MACE 0.3.16 calculations with MACE-MPA-0 give the transverse speed of sound, shear modulus and minimum optical phonon frequency of the 17 crystals that contain gallium listed here.

<table>
<tr><th>crystal</th><th>structure</th><th>transverse speed of sound (km/s)</th><th>shear modulus (GPa)</th><th>min. optical phonon at Γ (cm⁻¹)</th></tr>
<tr><td>GaAgSe2</td><td>I-42d</td><td>1.71</td><td>15.8</td><td>27</td></tr>
<tr><td>BaGa2O4</td><td>Cc</td><td>2.59</td><td>32.9</td><td>34</td></tr>
<tr><td>AlGa3In4N8</td><td>P3m1</td><td>3.18</td><td>61.6</td><td>40</td></tr>
<tr><td>AlGa2InSe6</td><td>Cm</td><td>1.88</td><td>18.1</td><td>47</td></tr>
<tr><td>Al3Ga3As5N</td><td>Pmm2</td><td>2.62</td><td>30.4</td><td>50</td></tr>
<tr><td>ScGaAg2S4</td><td>I-42m</td><td>1.77</td><td>12.8</td><td>52</td></tr>
<tr><td>ZnGaFe6</td><td>P2/m</td><td>2.80</td><td>61.3</td><td>53</td></tr>
<tr><td>GaIn6As7</td><td>R3</td><td>2.03</td><td>21.7</td><td>56</td></tr>
<tr><td>Al2Ga2Sb3P</td><td>P-4m2</td><td>2.52</td><td>28.3</td><td>57</td></tr>
<tr><td>LuGaIn2O6</td><td>P-6m2</td><td>2.79</td><td>56.0</td><td>60</td></tr>
<tr><td>Al3Ga2As4P</td><td>Imm2</td><td>3.03</td><td>36.6</td><td>63</td></tr>
<tr><td>YGa5N6</td><td>Cm</td><td>2.91</td><td>48.5</td><td>66</td></tr>
<tr><td>ScZrGa2</td><td>Pmmm</td><td>2.86</td><td>49.8</td><td>96</td></tr>
<tr><td>ScAl4Ga3N8</td><td>Cm</td><td>4.67</td><td>93.2</td><td>104</td></tr>
<tr><td>ZrZn2Ga</td><td>P4/mmm</td><td>3.17</td><td>72.5</td><td>109</td></tr>
<tr><td>ScGaN2</td><td>P3m1</td><td>3.08</td><td>42.8</td><td>120</td></tr>
<tr><td>Cr6AlGa</td><td>Pm-3</td><td>4.05</td><td>113.6</td><td>148</td></tr>
</table>

Minimum optical phonon frequency and transverse speed of sound tend to increase together across the table. One departure: LuGaIn2O6 exceeds AlGa3In4N8 in minimum optical phonon frequency (60 cm⁻¹ against 40 cm⁻¹), while its transverse speed of sound of 2.79 km/s is lower than the 3.18 km/s of AlGa3In4N8. A further exception is ScGaAg2S4: its minimum optical phonon frequency is higher than that of BaGa2O4 (52 cm⁻¹ vs. 34 cm⁻¹), yet its transverse speed of sound is lower (1.77 km/s vs. 2.59 km/s). Extremes of minimum optical phonon frequency: Cr6AlGa at 148 cm⁻¹ and GaAgSe2 at 27 cm⁻¹.